# Point defects in crystals that contain zirconium: distance to the site's neighbours and density of states near the Fermi level

Listed here are 16 point defects in crystals that contain zirconium with their distance to the site's neighbours and density of states near the Fermi level. I obtained every value from LDA calculations run in GPAW.

| crystal | crystal structure | defect | mean distance to neighbours (Å) | DOS within 0.4 eV of the Fermi level (states/eV per atom) |
|---|---|---|---|---|
| ZrTiSe4 | P2/m | 25% Bi, −1.5% biaxial strain in the (100) plane | 2.9559 | 0.554 |
| Zr5TiN6 | P-6m2 | 20% Nb | 2.1878 | 0.311 |
| ZrTi2Se5S | P3m1 | 20% Bi | 2.9799 | 0.387 |
| ZrAl3 | I4/mmm | 16.7% Hg | 2.9208 | 0.332 |
| Zr3Ag3Sn2 | P4mm | 25% Al | 2.9272 | 0.488 |
| Zr2CN | P4/mmm | 16.7% Hf | 2.2824 | 0.246 |
| Zr2HfN3 | P-3m1 | 16.7% F | 2.4920 | 0.387 |
| ZrTaPb2O6 | P4/mmm | 16.7% N | 2.0518 | 0.003 |
| ZrHf3N4 | Imm2 | 16.7% Bi | 2.4222 | 0.273 |
| ZrHfMo4 | F-43m | 25% W | 2.6455 | 0.564 |
| Zr5HfN6 | P-6m2 | 16.7% B | 2.3209 | 0.360 |
| Zr2CS | P6_3/mmc | 25% Hf | 2.2599 | 0.215 |
| ZrTaNb2N4 | P3m1 | Bi-doped, −2.4% biaxial strain in the (0001) plane, cell of 32 atoms | 2.3594 | 0.240 |
| Zr5SiSb3 | P6_3/mcm | 16.7% Sn | 3.1444 | 0.436 |
| ZrTiSi2 | P2_1/m | 25% Ta | 2.6447 | 0.374 |
| Zr2As3P | Pm | 25% Hf | 2.7660 | 0.187 |

Zr5SiSb3 with 16.7% Sn has the largest distance to the site's neighbours in the table, at 3.1444 Å, and ZrTaPb2O6 with 16.7% N the smallest, at 2.0518 Å. On the whole, the density of states near the Fermi level rises with the distance to the site's neighbours, though not for every pair. Zr2As3P with 25% Hf goes against this. Its distance to the site's neighbours is larger than that of Zr5HfN6 with 16.7% B (2.7660 Å against 2.3209 Å), yet its density of states near the Fermi level is lower (0.187 states/eV per atom against 0.360 states/eV per atom). Another case I noted: the distance to the site's neighbours of ZrTi2Se5S with 20% Bi is larger than that of ZrHfMo4 with 25% W (2.9799 Å and 2.6455 Å), while its density of states near the Fermi level, at 0.387 states/eV per atom, is lower than the 0.564 states/eV per atom I obtained for ZrHfMo4 with 25% W. Averaged over the 6 crystals that contain nitrogen, the distance to the site's neighbours is 2.3441 Å. For the rest it is 2.7296 Å.